The table below lists 10 crystals of space group R3m that contain tellurium with their elastic constant C11, formation energy and elastic constant C13, all calculated with PET-MAD-S 1.6 in UPET 0.3.1.

| crystal | C11 (GPa) | formation energy (eV/atom) | C13 (GPa) |
|---|---|---|---|
| CuBiTe2 | 33.6 | -0.0113 | 34 |
| AgBiTe2 | 24.7 | -0.0446 | 19 |
| Ge4TeSe3 | 74.8 | -0.1223 | 24 |
| CdHgTeSe | 62.9 | -0.4506 | 31 |
| NaAsTeSe | 61.8 | -0.4990 | 22 |
| Zn3Cd4Te6Se | 68.8 | -0.5950 | 26 |
| Pb4TeSe3 | 33.6 | -0.6198 | 16 |
| Zn4Te3Se | 87.7 | -0.6445 | 28 |
| Zn4CdTe2S3 | 93.1 | -0.7579 | 35 |
| Mg5TeS4 | 84.3 | -1.5180 | 34 |

Crystals with a higher formation energy mostly have a lower elastic constant C11, although this is a tendency rather than a strict rule. An exception appears with Ge4TeSe3 and Pb4TeSe3. The elastic constant C11 of Ge4TeSe3 is higher (74.8 GPa, against 33.6 GPa for Pb4TeSe3), even though Ge4TeSe3 has the higher formation energy (-0.1223 eV/atom, against -0.6198 eV/atom). The formation energy ranges from -1.5180 eV/atom for Mg5TeS4 up to -0.0113 eV/atom for CuBiTe2. It is worth remembering that not all crystals considered here are known to be makeable. Calculations of this kind cannot settle that, and some exist only on paper.